Minimum direct gaps of crystals that contain selenium

GPAW was used to calculate the minimum direct gaps of 16 crystals that contain selenium with HSE06@PBE, and the results were entered in the table. Structural relaxation had been carried out earlier with a different method, LDA. The mean atomic mass came from the formula alone and needed no calculation.

| crystal | minimum direct gap (eV) | mean atomic mass (u) |
|---|---|---|
| Mg2SeS (R3m) | 3.79 | 40 |
| LiAsSe2 (Cm) | 0.85 | 60 |
| MgZnSe2 (P6_3mc) | 2.79 | 62 |
| MgSnSeS (R3m) | 1.01 | 64 |
| Mg4PbSe5 (Imm2) | 2.29 | 70 |
| Cs4WSeO6 (P3) | 3.57 | 74 |
| K2Sn2Se5 (C2/c) | 1.71 | 79 |
| Zn2HgSeS2 (Cm) | 1.93 | 79 |
| Zn3BeCd4Se8 (Pm) | 1.96 | 80 |
| CdSe (zinc blende) | 1.46 | 96 |
| MgHgSe2 (R3m) | 1.15 | 96 |
| ZnCdTeSe (Pmm2) | 1.51 | 96 |
| BaAu2Se4 (I4_1/a) | 0.99 | 121 |
| Pb2SeS (R3m) | 0.47 | 131 |
| Pb2SeS (C2/m) | 0.48 | 131 |
| Bi5SbTe5Se4 (Cm) | 0.28 | 141 |

Crystals with a larger minimum direct gap tended to have a lower mean atomic mass. The tendency did not hold for Zn3BeCd4Se8 and LiAsSe2. With a larger minimum direct gap (1.96 eV against 0.85 eV), Zn3BeCd4Se8 nevertheless had the higher mean atomic mass of the two (80 u against 60 u). No crystal in the table exceeded Mg2SeS in minimum direct gap, which came to 3.79 eV, and none fell below Bi5SbTe5Se4, at 0.28 eV.